We calculate the mean nearest-neighbour distance and surface energy of 16 films with (010) faces that contain carbon with PET-OMAD-S in UPET 0.3.1, and the table below gives the results.

```
crystal          crystal structure    film  mean nearest-neighbour distance (Å)  surface energy (J/m²)
CaMgC4(010)                     Cm   3.7 Å                               1.6055                   0.29
HfTiC2(010)                   Pmmn   9.1 Å                               2.1704                   1.89
ZrHf2CN2(010)                 Imm2   6.9 Å                               2.2213                   1.64
Si2GeC5(010)                    Cm   7.5 Å                               1.6790                   2.33
Hf2TaC3(010)                  Immm   9.1 Å                               2.2040                   1.87
HfTiMo2C4(010)                C2/m   7.8 Å                               2.0716                   3.14
Ta2NbC3(010)                  Immm   4.5 Å                               2.1185                   1.74
Nb3CN2(010)                   Immm   8.8 Å                               2.1280                   1.32
ZrTiC2(010)                   Pmmn   9.0 Å                               2.1765                   1.79
Hf2V2CN3(010)                 C2/m   6.1 Å                               2.0226                   2.56
Si4Ge3SnC2(010)                 Cm   3.6 Å                               1.9938                   1.00
TiTa2VC4(010)                 C2/m   4.6 Å                               2.0779                   3.71
HfTa2C3(010)                  Immm   4.5 Å                               2.1339                   1.84
Zr2HfMoC4(010)                  Cm   8.1 Å                               2.1413                   3.12
Ta3CN2(010)                   Amm2  18.5 Å                               2.0668                   3.20
Zr3MoC4(010)                  C2/m   4.9 Å                               2.1543                   3.24
```

We find no clear link between surface energy and mean nearest-neighbour distance here. TiTa2VC4(010) has the highest surface energy in the table, 3.71 J/m², and CaMgC4(010) has the lowest surface energy, 0.29 J/m². For the remaining crystals the mean surface energy is 1.94 J/m², while for the 3 that contain molybdenum it is 3.17 J/m².